Calculations with PET-OMat-S in UPET gave the elastic constant C11, mean nearest-neighbour distance, formation energy and elastic constant C13 of 15 crystals of four elements, which are collected in the table below. Calculations of this type could not tell whether each of the crystals was possible to make, and a number of them existed only on paper.

```
crystal       structure  C11 (GPa)  mean nearest-neighbour distance (Å)  formation energy (eV/atom)  C13 (GPa)
Zr2TaNbN4         P-6m2      506.4                                 2.24                      −1.428      161.1
ZrHf4CN4            R3m      428.6                                 2.27                      −1.665      156.9
TaNbCo12Mo2       P-6m2      394.4                                 2.50                      −0.138      122.2
Zr2Hf2CN3         P-6m2      384.3                                 2.30                      −1.223      120.4
Ga3Fe3Co4Ni2      P-3m1      298.9                                 2.46                      −0.212       96.0
MnFe5CoNi        P4/mmm      270.8                                 2.45                       0.046      122.1
Al6Co3Ni2Ag       P-3m1      260.4                                 2.47                      −0.453       85.8
IrRuGePb           P4mm      247.8                                 2.71                       0.189       83.7
Ti6SiSnB            P-6      233.3                                 2.52                      −0.517       89.7
Zn2AuIrGe2          R3m      126.9                                 2.56                      −0.156       79.0
Al3In2As3P2         R3m      114.3                                 2.46                      −0.388       33.4
Al4BSb2As3          R3m       94.9                                 2.43                      −0.046       35.9
VInGeC              R3m       76.5                                 2.09                       0.677       64.5
NaZnCuTe2         P-4m2       66.6                                 2.76                      −0.312       27.1
ZnBePbSe3          P3m1       66.4                                 2.45                      −0.525       23.3
```

No crystal in the table exceeded Zr2TaNbN4 in elastic constant C13 (161.1 GPa), and none fell below ZnBePbSe3 (23.3 GPa). The table showed a tendency for the elastic constant C13 to be higher in crystals where the elastic constant C11 was higher. One exception was Al3In2As3P2, whose elastic constant C11 of 114.3 GPa was higher than the 76.5 GPa of VInGeC, while its elastic constant C13, 33.4 GPa, was lower than that of VInGeC, 64.5 GPa. The 3 crystals that contain zirconium had a mean elastic constant C13 of 146.1 GPa, compared with 71.9 GPa for the others.